Crystals of two elements: density of states near the Fermi level and formation energy

Values of density of states near the Fermi level and formation energy for 10 crystals of two elements are given below. They were calculated with Quantum ESPRESSO at the WC level. The mean atomic mass is not a calculated result. It follows from the formula.

| crystal | DOS within 0.2 eV of the Fermi level (states/eV per atom) | mean atomic mass (u) | formation energy (eV/atom) |
|---|---|---|---|
| TaSi2 (P6_422) | 0.368 | 79.0 | −0.5411 |
| TaSi2 (P6_222) | 0.368 | 79.0 | −0.5411 |
| NaIn2 (P6/mmm) | 0.421 | 84.2 | −0.1273 |
| CoSi (zinc blende) | 0.490 | 43.5 | 0.4008 |
| ZrMo2 (cubic Laves) | 0.534 | 94.4 | −0.1331 |
| LaCu2 (P6/mmm) | 0.603 | 88.7 | −0.1911 |
| WP (wurtzite) | 0.661 | 107.4 | 0.0727 |
| WN (wurtzite) | 0.685 | 98.9 | −0.2138 |
| PtRu7 (P-6m2) | 0.852 | 112.8 | 0.0043 |
| WAs (wurtzite) | 0.995 | 129.4 | 0.4323 |

Consider WN 0.685 states/eV per atom, WP 0.661 states/eV per atom, WAs 0.995 states/eV per atom. Only one element differs, moving down a group, but the density of states near the Fermi level goes up and down. In most cases, the crystal with the higher density of states near the Fermi level also has the higher mean atomic mass. The tendency does not hold for CoSi and TaSi2 (P6_422). Here CoSi has the higher density of states near the Fermi level, 0.490 states/eV per atom against 0.368 states/eV per atom, but a lower mean atomic mass, 43.5 u against 79.0 u. Mean density of states near the Fermi level: 0.409 states/eV per atom for the 3 crystals that contain silicon, 0.679 states/eV per atom for the rest.